# Band gap and surface energy in films that contain magnesium

Calculations with PBEsol in Quantum ESPRESSO 7.5 gave the band gap and surface energy of 13 films that contain magnesium. The table shows the results.

```
crystal             crystal structure    film  band gap (eV)  surface energy (J/m²)
Mg2Zn3S5(11-20)                   R3m   7.7 Å            2.8                  0.523
Mg4TeSe3(010)                      Cm   8.6 Å            2.6                  0.400
MgCd2S3(11-20)                   P3m1   4.1 Å            2.5                  0.421
MgZn2CdTe4(010)                    Cm   4.4 Å            2.4                  0.270
Mg2ZnHgSe4(010)                    Cm   6.3 Å            2.0                  0.367
MgCd4Te2Se3(11-20)                R3m   8.8 Å            1.5                  0.298
MgCd4Te3Se2(100)                I-4m2   6.7 Å            1.3                  0.342
Mg5TeS4(11-20)                   R-3m   7.5 Å            1.1                  0.738
LiMgN(001)                       Pnma  12.5 Å            0.5                  1.887
MgZn2(10-10)                 P6_3/mmc   8.9 Å            0.0                  0.930
Mg2Au3(0001)                    P-3m1  11.2 Å            0.0                  0.782
Mg3Ru2(001)                    P4_132   5.2 Å            0.0                  1.579
MgAg2(001)                       Cmcm  11.9 Å            0.0                  0.932
```

In this table, the surface energy of LiMgN(001) is the highest, at 1.887 J/m². That of MgZn2CdTe4(010) is the lowest, at 0.270 J/m². The surface energy and the band gap tend to move in opposite directions. A higher surface energy usually goes with a smaller band gap. Mg2Zn3S5(11-20) and MgCd4Te2Se3(11-20) break the pattern. The surface energy is 0.523 J/m² for Mg2Zn3S5(11-20) and 0.298 J/m² for MgCd4Te2Se3(11-20). The band gap is 2.8 eV for Mg2Zn3S5(11-20) and 1.5 eV for MgCd4Te2Se3(11-20), so that of Mg2Zn3S5(11-20) is larger. Among these crystals, 4 contain cadmium. Their mean surface energy is 0.333 J/m². For the rest it is 0.904 J/m².